## Volume per atom and maximum atomic spin moment for crystals of space group Cm

For 15 crystals of space group Cm I ran PBE calculations in VASP 6.6.1. The table shows the resulting volume per atom and maximum atomic spin moment. The average atomic mass is fixed by the formula, so it doesn't depend on the calculations.

```
crystal	mean atomic mass (u)	volume per atom (Å³)	max. spin moment of an atom (μB)
Ni2PdRh11B6	71	11.5	0.0
Mg17Al11Co	27	19.6	0.0
V5W5Si6	84	13.9	0.0
Zr3V9Ge10	66	15.3	0.7
Mn2Al10Ga2Tc	41	15.0	0.8
Cs2Ni2I3Cl3	87	35.0	1.4
ScMn11W	64	12.3	1.7
FePt6C3	126	13.3	2.3
Mg16Fe12Hg	43	16.5	2.3
Ti3Mn12Sn	58	12.5	2.4
Mg18FeCo4Ni3	35	17.8	2.4
FePdB	58	10.7	2.4
MgCo3O4	33	11.9	2.5
ZnFePBr	58	18.7	2.7
Mn2CuAuSb2	102	20.6	4.1
```

The mean maximum atomic spin moment is 2.4 μB among the 5 crystals that contain iron, against 1.4 μB among those that don't. For these entries the maximum atomic spin moment and the mean atomic mass look unrelated, at least without a clear trend one way or the other. Keep in mind that these calculations say nothing about whether every crystal here can be made. Some are only hypothetical.